This table holds calculated values, not measured ones: the volume per atom and transverse speed of sound of 10 crystals of three elements, obtained with PBEsol in GPAW.

| crystal | structure | volume per atom (Å³) | transverse speed of sound (km/s) |
|---|---|---|---|
| KTlBr2 | P-3m1 | 35.21 | 1.21 |
| In5Sb2As3 | Imm2 | 30.41 | 2.07 |
| Hg4TeSe3 | Cmmm | 23.98 | 1.46 |
| Ga2SiSe | I-42d | 23.32 | 2.75 |
| RuTeSe | Pmn2_1 | 20.14 | 3.05 |
| ScCuSn | half-Heusler | 19.35 | 3.01 |
| Li2MgAg3 | P-3m1 | 16.13 | 1.65 |
| Ca3CdO4 | Pm-3m | 13.40 | 4.00 |
| Zn3CdO4 | P3m1 | 12.75 | 2.26 |
| ZrHfO4 | Cmmm | 12.59 | 3.68 |

The largest volume per atom in the table belongs to KTlBr2, at 35.21 Å³, and the smallest to ZrHfO4, at 12.59 Å³. As a tendency, the transverse speed of sound falls as the volume per atom rises in this table. Ga2SiSe and Li2MgAg3 go against this: with 23.32 Å³ against 16.13 Å³, Ga2SiSe has the larger volume per atom, while its transverse speed of sound (2.75 km/s) is higher than that of Li2MgAg3 (1.65 km/s). Of the crystals in the table, 3 contain oxygen. Their mean volume per atom is 12.91 Å³, while the others average 24.08 Å³.